### Calculated volume per atom and formation energy of crystals that contain magnesium

Listed below are volume per atom and formation energy for 16 crystals that contain magnesium. None of the values is measured, since all come from SCAN calculations in GPAW 26.7.0.

```
crystal,structure,volume per atom (Å³),formation energy (eV/atom)
MgRh,CsCl type,14.6,-0.54
Mg2CdAs2,P-3m1,21.9,-0.46
MgPb2SeS2,I4/mmm,24.7,-0.87
Mg2Pt,antifluorite,19.8,-0.80
BaMg2As2,P-3m1,27.1,-1.10
CaMg2As2,P-3m1,23.3,-1.09
MgSn2SeS2,I4/mmm,23.7,-0.74
MgZrInIr,F-43m,17.6,-0.67
MgZrTlIr,F-43m,17.8,-0.42
LiMgSn,half-Heusler,21.6,-0.12
MgAl,WC type,19.2,0.04
SrMg2As2,P-3m1,25.0,-1.12
MgAl,CsCl type,19.4,0.07
MgCuSn,half-Heusler,19.3,-0.26
MgAl,R-3m,19.3,0.02
Mg3TeSe2,I-4m2,28.5,-1.28
```

At 28.5 Å³, the volume per atom of Mg3TeSe2 is the largest in the set. At 14.6 Å³, that of MgRh is the smallest. In most cases, a larger volume per atom goes with a lower formation energy.

One exception concerns MgAl (CsCl type) and MgRh. Of the two, MgAl (CsCl type) has the larger volume per atom, at 19.4 Å³ compared with 14.6 Å³. Its formation energy of 0.07 eV/atom is nevertheless higher than the −0.54 eV/atom found for MgRh. The tendency also fails for LiMgSn and MgZrInIr. Of the two, LiMgSn has the larger volume per atom, at 21.6 Å³, while MgZrInIr has 17.6 Å³. The formation energy of LiMgSn, at −0.12 eV/atom, is higher than that of MgZrInIr, at −0.67 eV/atom. The series CaMg2As2 23.3 Å³, SrMg2As2 25.0 Å³, BaMg2As2 27.1 Å³ differs only in one element, taken from successive rows of one group. Along it, the volume per atom increases at each step. Whether every crystal listed here can be synthesised is not settled by such calculations. Some are known only from theory.